Below are the transverse speed of sound, mean nearest-neighbour distance and shear modulus of 10 crystals that contain tantalum, obtained from PET-OMAD-S calculations in UPET 0.3.1.

| crystal | structure | transverse speed of sound (km/s) | mean nearest-neighbour distance (Å) | shear modulus (GPa) |
|---|---|---|---|---|
| Ti3Ta3Si4 | Amm2 | 3.577 | 2.50 | 112.64 |
| TaWO4 | Cmmm | 3.396 | 1.99 | 120.89 |
| HfTaC2 | P-3m1 | 3.368 | 2.28 | 148.80 |
| TaP | I4_1md | 3.088 | 2.51 | 108.60 |
| Ti4TaNbRu6 | Amm2 | 2.953 | 2.66 | 88.52 |
| TaMoN | P3m1 | 2.823 | 2.12 | 102.32 |
| Ta3C2 | R3m | 2.385 | 2.16 | 85.08 |
| TaNb3Se6 | Pm | 2.273 | 2.57 | 40.93 |
| TiTaW2 | Pmmm | 1.760 | 2.75 | 47.75 |
| TaNb | P4/nmm | 1.312 | 2.83 | 22.25 |

- Crystals with a higher shear modulus tend to have a higher transverse speed of sound as well.
- The trend does not hold for HfTaC2 relative to Ti3Ta3Si4. The shear modulus is higher for HfTaC2 (148.80 GPa) than for Ti3Ta3Si4 (112.64 GPa), while the transverse speed of sound is lower for HfTaC2 (3.368 km/s) than for Ti3Ta3Si4 (3.577 km/s).
- A mean transverse speed of sound of 2.179 km/s is found for the 3 crystals that contain niobium, compared with 2.914 km/s for all others.